Here we list volume per atom, maximum atomic spin moment and formation energy for 11 crystals that contain ruthenium. The calculations used PBE+U and were run in VASP 6.6.1.

```
crystal	structure	volume per atom (Å³)	max. spin moment of an atom (μB)	formation energy (eV/atom)
Eu2Mg17Ru4	I-42m	22.08	6.8	0.00
Gd2In17Ru4	I-42m	24.40	7.0	-0.02
Gd2Ru4Ge5	Cmcm	19.36	6.9	-0.40
EuRu2PC	Cmcm	15.40	6.6	-0.45
EuIrRuP2	P3_221	18.39	6.7	-0.88
Mn3CdRu4O12	Im-3	10.94	4.3	-1.55
Mn2RuO4	Cmce	11.65	4.6	-1.57
Li3VRuO5	P-1	9.20	1.9	-2.15
Ba3NiRuO7	I4mm	14.88	1.6	-2.24
Ba3CoRuO6	C2/c	15.76	2.7	-2.34
Sr4CrRuO8	Cmmm	13.90	2.8	-2.70
```

Gd2In17Ru4 has the largest maximum atomic spin moment in the table, 7.0 μB. Ba3NiRuO7 has the smallest maximum atomic spin moment, 1.6 μB. In most cases, the maximum atomic spin moment is larger where the formation energy is higher. This is a tendency, not a rule. Li3VRuO5 is an exception. Its formation energy is higher than that of Sr4CrRuO8 (-2.15 eV/atom against -2.70 eV/atom). Yet its maximum atomic spin moment is smaller: 1.9 μB against 2.8 μB. The calculations cannot tell whether each crystal can be made. Some of them are known only from calculations.